### Crystals that contain aluminium: minimum optical phonon frequency, effective hole mass, Young's modulus and elastic constant C11

Below are the minimum optical phonon frequency, effective hole mass, Young's modulus and elastic constant C11 of 13 crystals that contain aluminium. They were calculated with PBEsol. The program was VASP 6.6.1.

```
crystal              min. optical phonon at Γ (cm⁻¹)  hole mass (mₑ)  Young's modulus (GPa)  C11 (GPa)
Al2CS (P-4m2)                                 219.47             0.5                 167.82     245.60
LiTiAlPd (F-43m)                              212.45             1.2                 191.97     184.14
InAlN2 (I-42d)                                146.02             0.4                 212.67     233.44
LiZnAlF6 (P312)                               143.74             2.0                 122.44     160.52
ScAl2GaN4 (R-3m)                              125.69             0.7                 409.43     500.69
CaAl2S4 (spinel)                              119.50             1.8                  41.94      81.51
AlGa3In2N6 (P31m)                             116.57             0.4                 220.31     292.35
Al5As4P (I-4m2)                                71.65             0.3                 103.35     137.80
Al4Sb3As (P-43m)                               64.30             0.2                  78.67      85.87
Al3CuAs2Se2 (P-4m2)                            58.62             0.3                  86.63     127.87
Al2Ga2SbAs3 (P-4m2)                            58.25             0.1                  93.63     121.97
Al4GaAs2P3 (R3m)                               55.35             0.3                 111.82     148.28
Al2Ga2InP5 (R3m)                               46.66             0.3                 113.25     147.71
```

The table shows a tendency. The effective hole mass mostly grows with the minimum optical phonon frequency. Al2CS and LiZnAlF6 form an exception. Al2CS has the higher minimum optical phonon frequency of the two, with 219.47 cm⁻¹ against 143.74 cm⁻¹. Its effective hole mass, however, is smaller, with 0.5 mₑ against 2.0 mₑ. The comparison of InAlN2 with CaAl2S4 also runs against the tendency. The minimum optical phonon frequency is 146.02 cm⁻¹ for InAlN2 and 119.50 cm⁻¹ for CaAl2S4, so it is higher for InAlN2. The effective hole mass is 0.4 mₑ for InAlN2 and 1.8 mₑ for CaAl2S4, so it is smaller for InAlN2. Among these crystals, the minimum optical phonon frequency is highest for Al2CS (219.47 cm⁻¹). It is lowest for Al2Ga2InP5 (46.66 cm⁻¹). 5 crystals in the table contain arsenic. Their mean minimum optical phonon frequency is 61.63 cm⁻¹. The mean for the other crystals is 141.26 cm⁻¹. In minimum optical phonon frequency, InAlN2 and LiZnAlF6 hardly differ (146.02 cm⁻¹ and 143.74 cm⁻¹). In effective hole mass they differ clearly (0.4 mₑ and 2.0 mₑ).